For 16 films with (0001) faces, the ionisation energy and minimum direct gap were calculated with HSE06, using VASP. The table collects the results. The geometries are those obtained by relaxing each crystal with PBEsol.

```
crystal        crystal structure                              film  ionisation energy (eV)  minimum direct gap (eV)
Na3Bi(0001)             P6_3/mmc                            19.3 Å                     3.1                    0.401
Na3Sb(0001)             P6_3/mmc                            18.9 Å                     3.2                    1.116
Li3Bi(0001)             P6_3/mmc                             4.2 Å                     3.3                    1.340
Ge4H(0001)                     –  13 Å, H-capped, H at the surface                     4.6                    0.938
Al3InO6(0001)                  –            9 Å, In at the surface                     5.5                    3.454
B6As(0001)                  R-3m                             7.9 Å                     6.0                    2.240
Sn3N4(0001)               P6_3/m                             8.6 Å                     6.4                    1.047
Si3N4(0001)               P6_3/m                             7.3 Å                     6.6                    3.215
Ge4F(0001)                     –  13 Å, H-capped, F at the surface                     7.5                    0.842
Al3GaO6(0001)                  –            9 Å, Ga at the surface                     7.5                    5.600
TiZnO3(0001)                 R-3                             9.2 Å                     7.6                    4.986
In2O3(0001)                 R-3c                             7.3 Å                     7.8                    3.081
Al2O3(0001)                 R-3c                            13.0 Å                     7.9                    6.475
Sc2O3(0001)                P-3m1                            11.1 Å                     8.0                    5.686
SnO2(0001)                P3_221                             8.3 Å                     8.6                    3.410
SiO2(0001)                P3_221                             9.1 Å                     9.6                    5.431
```

There is a tendency for the ionisation energy to be higher in crystals whose minimum direct gap is larger. The tendency does not hold for Al3InO6(0001) and Ge4F(0001). The minimum direct gap of Al3InO6(0001) is larger (3.454 eV against 0.842 eV), but its ionisation energy is lower (5.5 eV against 7.5 eV). Al3GaO6(0001) and SnO2(0001) also break the trend. The minimum direct gap of Al3GaO6(0001) is larger (5.600 eV vs. 3.410 eV), but its ionisation energy is lower (7.5 eV vs. 8.6 eV). The minimum direct gap hardly separates Al3InO6(0001) from SnO2(0001) (3.454 eV against 3.410 eV). Their ionisation energies, 5.5 eV and 8.6 eV, differ clearly. SiO2(0001) has the highest ionisation energy in the table, 9.6 eV, and Na3Bi(0001) has the lowest, at 3.1 eV. Among the 8 crystals that contain oxygen, the mean ionisation energy is 7.8 eV. The other crystals give a mean of 5.1 eV.